Calculated electron affinity, band gap and ionisation energy of films that contain germanium

The following 21 films that contain germanium were calculated with PBEsol in VASP 6.6.1, and the table gives their electron affinity, band gap and ionisation energy.

| crystal | crystal structure | film | electron affinity (eV) | band gap (eV) | ionisation energy (eV) |
|---|---|---|---|---|---|
| Hf3Ge2O10(001) | – | 8 Å, Ge at the surface | 4.507 | 2.53 | 7.035 |
| ZrGeO4(100) | Cmmm | 6.5 Å | 6.227 | 1.73 | 7.960 |
| Li2GeO3(100) | Cmc2_1 | 9.6 Å | 2.493 | 3.74 | 6.233 |
| Si5Ge3C2(010) | Cm | 3.5 Å | 4.388 | 0.59 | 4.977 |
| GeSnO4(100) | Cmmm | 9.7 Å | 7.124 | 0.65 | 7.775 |
| GeSnTe2(010) | Cm | 4.3 Å | 3.948 | 0.47 | 4.416 |
| TiSiGeC(11-20) | P3m1 | 3.6 Å | 3.289 | 0.23 | 3.518 |
| CaGeN2(110) | I-42d | 5.7 Å | 2.641 | 1.75 | 4.391 |
| GeO2(0001) | P3_221 | 7.6 Å | 5.461 | 2.77 | 8.235 |
| Si3GeC2(110) | C222_1 | 9.1 Å | 4.288 | 0.40 | 4.685 |
| SiGe(110) | zinc blende | 17.6 Å, H-capped | 3.645 | 0.73 | 4.378 |
| Si3Ge(11-20) | R3m | 7.8 Å, H-capped | 3.547 | 1.08 | 4.631 |
| LiGeBO4(100) | I-4 | 9.0 Å | 3.807 | 3.40 | 7.210 |
| Ge5Te2Se2S(11-20) | R3m | 8.0 Å | 4.127 | 0.57 | 4.695 |
| GeSnTeSe(110) | P4mm | 8.9 Å | 4.021 | 0.45 | 4.469 |
| Ge3SnTe4(010) | Cm | 4.2 Å | 4.017 | 0.38 | 4.396 |
| SiGeN2O(010) | Cm | 4.5 Å | 5.545 | 0.78 | 6.321 |
| SiGeSn(100) | C2/m | 18.6 Å, H-capped | 4.079 | 0.23 | 4.307 |
| Sc2GeTe2Se2(100) | Imm2 | 8.4 Å | 4.137 | 0.41 | 4.543 |
| GeSn4Te4Se(11-20) | R3m | 6.5 Å | 4.211 | 0.29 | 4.503 |
| Si2GeC(010) | Cm | 3.5 Å | 4.091 | 0.85 | 4.945 |

Crystals with a higher ionisation energy tend to have a larger band gap as well, though not in every case. Ge5Te2Se2S(11-20) and CaGeN2(110) do not follow this tendency. Ge5Te2Se2S(11-20) has the higher ionisation energy (4.695 eV against 4.391 eV), but its band gap (0.57 eV) is smaller than that of CaGeN2(110) (1.75 eV).